Screening results: mean nearest-neighbour distance and bulk modulus for crystals that contain antimony

For this screening we calculated the mean nearest-neighbour distance and bulk modulus of 13 crystals that contain antimony using PET-OMAD-S as implemented in UPET 0.3.1, and the results are collected in the table.

```json
[
  {"crystal": "Al2In3Sb3N2", "structure": "Imm2", "mean nearest-neighbour distance (Å)": 2.4005, "bulk modulus (GPa)": 73.5},
  {"crystal": "AlIn2BSb2As2", "structure": "Amm2", "mean nearest-neighbour distance (Å)": 2.4071, "bulk modulus (GPa)": 58.6},
  {"crystal": "AlGa3Sb3P", "structure": "Pm", "mean nearest-neighbour distance (Å)": 2.5087, "bulk modulus (GPa)": 54.5},
  {"crystal": "AlGaIn2Sb3As", "structure": "Pm", "mean nearest-neighbour distance (Å)": 2.6316, "bulk modulus (GPa)": 47.5},
  {"crystal": "AlGa3Sb4", "structure": "P-43m", "mean nearest-neighbour distance (Å)": 2.6494, "bulk modulus (GPa)": 48.4},
  {"crystal": "Ba3Pd6Sb2AsP3", "structure": "Cm", "mean nearest-neighbour distance (Å)": 2.6557, "bulk modulus (GPa)": 57.5},
  {"crystal": "Ga2InSb3", "structure": "P3m1", "mean nearest-neighbour distance (Å)": 2.6738, "bulk modulus (GPa)": 44.6},
  {"crystal": "AlGa2In3Sb6", "structure": "Cm", "mean nearest-neighbour distance (Å)": 2.6960, "bulk modulus (GPa)": 44.9},
  {"crystal": "GaInSb2", "structure": "P3m1", "mean nearest-neighbour distance (Å)": 2.6983, "bulk modulus (GPa)": 43.7},
  {"crystal": "ScAlSb2", "structure": "R3m", "mean nearest-neighbour distance (Å)": 2.7014, "bulk modulus (GPa)": 46.5},
  {"crystal": "AlIn4Sb4As", "structure": "R3m", "mean nearest-neighbour distance (Å)": 2.7184, "bulk modulus (GPa)": 46.7},
  {"crystal": "BaSrMg4Sb4", "structure": "C2/m", "mean nearest-neighbour distance (Å)": 2.9717, "bulk modulus (GPa)": 37.5},
  {"crystal": "BaLiSb", "structure": "P6_3/mmc", "mean nearest-neighbour distance (Å)": 3.0768, "bulk modulus (GPa)": 30.8}
]
```

Among these crystals, Al2In3Sb3N2 has the highest bulk modulus, at 73.5 GPa, while BaLiSb has the lowest bulk modulus, at 30.8 GPa. As a rule, though not without exceptions, a crystal with a larger mean nearest-neighbour distance in this table has a lower bulk modulus. Compare AlIn4Sb4As with Ga2InSb3: the mean nearest-neighbour distance is larger for AlIn4Sb4As (2.7184 Å against 2.6738 Å), while the bulk modulus is higher (46.7 GPa against 44.6 GPa).